Crystals with the cubic perovskite structure: formation energy and lattice parameter a

For 11 crystals with the cubic perovskite structure, we calculated the formation energy and lattice parameter a with rSCAN, running VASP. Here is what came out. Unlike the other columns, the mean atomic mass comes straight from the formula rather than from the calculations.

| crystal | mean atomic mass (u) | formation energy (eV/atom) | a (Å) |
|---|---|---|---|
| TlPbI3 | 158.5 | -0.757 | 6.2608 |
| CsSnI3 | 126.5 | -1.155 | 6.2533 |
| CsSnBr3 | 98.3 | -1.432 | 5.8402 |
| RbCdBr3 | 87.5 | -1.500 | 5.5087 |
| KBiO3 | 59.2 | -1.248 | 4.2066 |
| HfPbO3 | 86.7 | -2.838 | 4.1148 |
| KNbO3 | 36.0 | -2.694 | 4.0255 |
| BaTiO3 | 46.6 | -3.418 | 4.0029 |
| KTaO3 | 53.6 | -2.963 | 3.9915 |
| LaAlO3 | 42.8 | -3.700 | 3.7775 |
| YAlO3 | 32.8 | -3.604 | 3.6742 |

- As a rough rule here, the larger the lattice parameter a, the higher the formation energy.
- A case that breaks the pattern is CsSnBr3 next to KBiO3. Its lattice parameter a is larger, 5.8402 Å compared with 4.2066 Å, and still its formation energy is lower, -1.432 eV/atom compared with -1.248 eV/atom.
- The formation energy is highest for TlPbI3 and lowest for LaAlO3, with values of -0.757 eV/atom and -3.700 eV/atom.
- The 7 crystals that contain oxygen have a mean formation energy of -2.924 eV/atom, compared with -1.211 eV/atom for the rest.